**Calculated electron affinity, minimum direct gap and ionisation energy of films that contain oxygen**

Calculated values of the electron affinity, minimum direct gap and ionisation energy are given below for 13 films that contain oxygen. They were obtained with PW91, using VASP 6.6.1. Relaxation of the crystal structures had been carried out with PBEsol before the present calculations were made.

| crystal | crystal structure | film | electron affinity (eV) | minimum direct gap (eV) | ionisation energy (eV) |
|---|---|---|---|---|---|
| SnO2(100) | rutile | 4.8 Å | 6.209 | 2.016 | 8.097 |
| GeSnO4(010) | P2_1/c | 4.6 Å | 6.166 | 2.078 | 8.237 |
| SnSiO4(100) | P-42_1m | 8.9 Å | 5.689 | 1.992 | 7.681 |
| TiO2(100) | rutile | 9.2 Å | 5.353 | 2.402 | 7.755 |
| SiSnSeO3(010) | – | 9 Å, Se at the surface | 4.792 | 0.837 | 5.501 |
| ZnO(10-10) | wurtzite | 8.4 Å | 4.767 | 1.059 | 5.826 |
| ZrSiO4(110) | F-43m | 11.7 Å | 4.533 | 1.049 | 5.582 |
| HfTiO4(100) | C2/m | 10.0 Å | 4.077 | 2.141 | 6.058 |
| YNbO4(001) | P2/c | 13.1 Å | 3.924 | 3.490 | 7.241 |
| Sc2O3(100) | C2/m | 16.9 Å | 2.781 | 3.796 | 6.576 |
| LiAlO2(001) | P4_12_12 | 9.4 Å | 2.522 | 3.849 | 6.371 |
| Ca2SnO4(010) | Pbam | 14.5 Å | 2.352 | 2.842 | 5.141 |
| MgZr2O5(001) | Cmcm | 10.4 Å | 1.652 | 3.871 | 5.406 |

- Crystals with a larger electron affinity tend to have a higher ionisation energy as well.
- Comparison of SiSnSeO3(010) with Sc2O3(100) shows a departure from this pattern. The electron affinity of SiSnSeO3(010) is larger (4.792 eV compared with 2.781 eV), whereas its ionisation energy is lower (5.501 eV compared with 6.576 eV).
- ZnO(10-10) and YNbO4(001) constitute a further case in which the tendency is not obeyed. Despite the larger electron affinity of ZnO(10-10) (4.767 eV, as against 3.924 eV), the ionisation energy calculated for ZnO(10-10), 5.826 eV, is lower than the 7.241 eV of YNbO4(001).
- Among the crystals listed, SnO2(100) has the largest electron affinity, at 6.209 eV, whereas the smallest electron affinity, 1.652 eV, belongs to MgZr2O5(001).
- When the 5 crystals that contain tin are taken separately, their electron affinities average 5.042 eV. The other crystals average 3.701 eV.